## Table of mean nearest-neighbour distance, longitudinal speed of sound and Debye temperature for crystals of space group Cm

This table contains calculated mean nearest-neighbour distance, longitudinal speed of sound and Debye temperature for 14 crystals of space group Cm. Method: PET-MAD-S 1.6. Code: UPET.

```
crystal        mean nearest-neighbour distance (Å)  longitudinal speed of sound (km/s)  elastic Debye temperature (K)
Hg4TeS3                                       2.59                                2.92                            143
Sn2Pb4TeSe2S3                                 2.86                                2.92                            175
Be5HgTe6                                      2.48                                4.06                            266
In4SbAsP2                                     2.60                                4.13                            239
Mg2Zn2TeSe3                                   2.51                                4.23                            246
TaNbW2As8                                     2.58                                4.81                            358
Li4La4Si5Ge                                   2.71                                5.08                            359
Al5SbAs3P3                                    2.42                                5.76                            392
HfSiC2                                        1.98                                5.95                            442
Si5Ge3PbC3                                    2.06                                6.06                            451
Al5In2AsP6                                    2.40                                6.16                            410
Nb2AsP                                        2.56                                6.32                            470
WMo2N3                                        2.17                                6.82                            589
Zr3NbMo2N6                                    2.21                                7.65                            647
```

No crystal in the table exceeds Sn2Pb4TeSe2S3 in mean nearest-neighbour distance (2.86 Å), and none falls below HfSiC2 (1.98 Å). A higher Debye temperature mostly goes with a smaller mean nearest-neighbour distance in these crystals. A deviation: Li4La4Si5Ge has Debye temperature 359 K and mean nearest-neighbour distance 2.71 Å, while Mg2Zn2TeSe3 has Debye temperature 246 K and mean nearest-neighbour distance 2.51 Å. Although the Debye temperature of Li4La4Si5Ge is higher, its mean nearest-neighbour distance is larger. Another exception concerns Nb2AsP and Al5SbAs3P3. Although Nb2AsP has a higher Debye temperature than Al5SbAs3P3 (470 K against 392 K), its mean nearest-neighbour distance is larger: 2.56 Å against 2.42 Å.